**Computed minimum direct gap, effective electron mass and effective hole mass of crystals that contain lithium**

We calculated the minimum direct gap, effective electron mass and effective hole mass of 10 crystals that contain lithium. The method was PBE, and the program was FLEUR MaX-R8.1. The results are in the table. The geometries came from an earlier relaxation with PBEsol.

| crystal | structure | minimum direct gap (eV) | electron mass (mₑ) | hole mass (mₑ) |
|---|---|---|---|---|
| LiAu7O4 | C2/m | 0.472 | 1.8 | 0.25 |
| SrLiIn3P4 | P-43m | 0.492 | 0.1 | 0.20 |
| LiCdP | half-Heusler | 0.742 | 0.1 | 0.17 |
| Li2SnO2 | P-3m1 | 1.160 | 0.5 | 0.97 |
| Li3P | P6/mmm | 1.568 | 0.4 | 0.67 |
| LiGaS2 | R-3m | 1.603 | 0.4 | 0.58 |
| Li2SbPO6 | R-3 | 2.431 | 0.6 | 2.16 |
| Li2CuCl3 | P-3m1 | 2.576 | 0.4 | 2.56 |
| Li4SO | P-43m | 3.043 | 0.4 | 1.71 |
| Li2YInO4 | I-4m2 | 3.093 | 0.4 | 0.86 |

Minimum direct gap and effective hole mass tended to rise together. A larger minimum direct gap usually came with a larger effective hole mass. Li2YInO4 went against this. Its minimum direct gap was larger than that of Li2SbPO6 (3.093 eV against 2.431 eV). Yet its effective hole mass was smaller: 0.86 mₑ against 2.16 mₑ. Likewise, LiCdP did not follow the pattern when set against LiAu7O4. Its minimum direct gap was larger: 0.742 eV compared with 0.472 eV. Its effective hole mass was nevertheless smaller: 0.17 mₑ compared with 0.25 mₑ. The largest minimum direct gap belonged to Li2YInO4. It came to 3.093 eV. The smallest belonged to LiAu7O4, at 0.472 eV.